This table covers 15 crystals that contain niobium. The columns give Fermi velocity and density of states near the Fermi level, calculated with PBEsol using SIESTA 5.4.2. Structure relaxation was done separately, with r2SCAN. The mean atomic mass is not a result of the calculations. It follows from the formula.

| crystal | structure | mean atomic mass (u) | mean Fermi velocity (×10⁵ m/s) | DOS within 0.2 eV of the Fermi level (states/eV per atom) |
|---|---|---|---|---|
| NbGe2 | I4/mmm | 79.4 | 6.844 | 0.32 |
| NbB2 | P6/mmm | 38.2 | 8.157 | 0.34 |
| NbGaO2 | R-3m | 48.7 | 5.470 | 0.37 |
| NbMoN2 | P-3m1 | 54.2 | 6.065 | 0.40 |
| Nb2CN | Imm2 | 53.0 | 3.419 | 0.52 |
| NbVC | P3m1 | 52.0 | 2.331 | 0.59 |
| TaNbSi2 | R-3m | 82.5 | 4.959 | 0.64 |
| NbN | zinc blende | 53.5 | 3.707 | 0.72 |
| NbWSi2 | R-3m | 83.2 | 4.753 | 0.75 |
| NbAlRhMo | P4mm | 79.7 | 2.784 | 0.83 |
| NbMoSiC | R3m | 57.2 | 3.476 | 0.87 |
| ZrNbCu2 | Amm2 | 77.8 | 1.996 | 0.92 |
| ZrNbAg2 | Amm2 | 100.0 | 3.092 | 0.96 |
| Nb3Al | Immm | 76.4 | 3.184 | 1.01 |
| ZrNbAu2 | Amm2 | 144.5 | 2.786 | 1.09 |

Sorting by the Fermi velocity roughly sorts the crystals by the density of states near the Fermi level in reverse. The tendency does not hold for NbMoSiC and NbVC. NbMoSiC has a higher Fermi velocity (3.476 ×10⁵ m/s vs. 2.331 ×10⁵ m/s). Its density of states near the Fermi level is nonetheless higher (0.87 states/eV per atom vs. 0.59 states/eV per atom).

The highest Fermi velocity belongs to NbB2. The lowest belongs to ZrNbCu2. The Fermi velocity in ZrNbCu2 1.996 ×10⁵ m/s, ZrNbAg2 3.092 ×10⁵ m/s, ZrNbAu2 2.786 ×10⁵ m/s is not monotonic. Yet only one element changes, down its group. The mean Fermi velocity is 2.625 ×10⁵ m/s among the 3 crystals that contain zirconium. It is 4.596 ×10⁵ m/s among the others.